# Calculated minimum direct gap and ionisation energy of films with (110) faces

Using VASP 6.6.1, the minimum direct gap and ionisation energy were calculated at the revTPSS level for 8 films with (110) faces, and the values are summarised in the following table. The geometries were taken from earlier relaxations performed with PBE.

| crystal | crystal structure | film | minimum direct gap (eV) | ionisation energy (eV) |
|---|---|---|---|---|
| BaSrCl2F2(110) | Imma | 6.5 Å | 5.4 | 6.581 |
| SiGeO4(110) | C222_1 | 15.2 Å | 4.2 | 8.311 |
| MgCO3(110) | Pnma | 9.4 Å | 4.1 | 6.598 |
| MgSnP2(110) | I-42d | 4.2 Å | 1.7 | 5.749 |
| AlAs(110) | zinc blende | 22.3 Å | 1.6 | 5.415 |
| SiGe(110) | zinc blende | 9.9 Å, H-capped | 1.1 | 4.613 |
| InN(110) | zinc blende | 7.1 Å | 0.7 | 5.249 |
| HfC(110) | zinc blende | 7.1 Å | 0.5 | 3.291 |

The ionisation energy and the minimum direct gap broadly increase together across the table. This tendency is not without exceptions. SiGeO4(110) has a higher ionisation energy than BaSrCl2F2(110) (8.311 eV against 6.581 eV), yet its minimum direct gap is smaller (4.2 eV against 5.4 eV). At 5.4 eV, the minimum direct gap of BaSrCl2F2(110) is the largest in the set. The smallest value, 0.5 eV, belongs to HfC(110).